**Table of density of states near the Fermi level and net spin moment per atom for films that contain cobalt**

Here we look at 9 films that contain cobalt. Their density of states near the Fermi level and net spin moment per atom were calculated in GPAW with revPBE, and the table below shows the results. Before these calculations, all structures were relaxed with a different method, PBE.

| crystal | crystal structure | film | DOS within 0.2 eV of the Fermi level (states/eV per atom) | net moment per atom (μB) |
|---|---|---|---|---|
| TiCo(110) | – | 8 Å, Ti at the surface | 0.8 | 0.1 |
| MnCo2Pd(110) | P4mm | 7.8 Å | 0.9 | 1.9 |
| FeCoNi(001) | – | 12 Å, Fe at the surface | 0.9 | 1.7 |
| Co5Pd2(0001) | – | 14 Å, Pd at the surface | 1.0 | 1.3 |
| FeCo2Ni2Pd(001) | – | 12 Å, Pd at the surface | 1.0 | 1.3 |
| TiCo2Pt(110) | – | 8 Å, Pt at the surface | 1.1 | 0.6 |
| Co2B(101) | I4/mcm | 8.1 Å | 1.2 | 0.7 |
| Co4Ir(100) | C2/m | 7.3 Å | 1.3 | 1.4 |
| Co2NiIr(110) | Pmmm | 8.4 Å | 1.5 | 1.2 |

If you compare the net spin moment per atom with the density of states near the Fermi level, you will not find a consistent pattern in this table. Grouping the crystals gives the following means for the net spin moment per atom: 1.5 μB for the 3 that contain palladium, and 0.9 μB for the remainder.